Table of density, volume per atom and formation energy for 8 crystals that contain tantalum. The calculations were done in VASP 6.6.1 with r2SCAN. The column for mean atomic mass is just taken from the formula, no calculation involved. These results don't settle whether each crystal can be made. Some of them exist only on paper.

```
crystal,density (g/cm³),volume per atom (Å³),mean atomic mass (u),formation energy (eV/atom)
TaBe2SbAs4 (Pmm2),5.8,22.28,77.55,0.00
ZrTi2TaSi8 (C222),5.6,14.77,49.38,-0.48
TaWSi4 (P4/nmm),9.5,13.95,79.52,-0.34
TaFePb2O6 (Pmm2),9.4,13.16,74.72,-2.05
TaGaO2 (R-3m),9.1,12.93,70.67,-1.79
TaNbN2 (Pm),11.0,11.44,75.47,-1.38
TaVN2 (P3m1),9.5,11.39,64.98,-1.11
Ta4CN3 (Pm-3m),15.0,10.79,97.23,-0.92
```

In most cases the crystal with the higher density has the smaller volume per atom. Not every pair follows it. For TaWSi4 the density is 9.5 g/cm³ and for TaGaO2 it is 9.1 g/cm³, but the volume per atom of TaWSi4 (13.95 Å³) is larger than that of TaGaO2 (12.93 Å³).

TaWSi4 has the larger volume per atom, yet it is denser than TaGaO2. The reason is that its atoms are heavier on average, 79.52 u against 70.67 u, and density is mean atomic mass divided by volume per atom. The 3 crystals that contain nitrogen have a mean volume per atom of 11.21 Å³. For the others the mean is 15.42 Å³.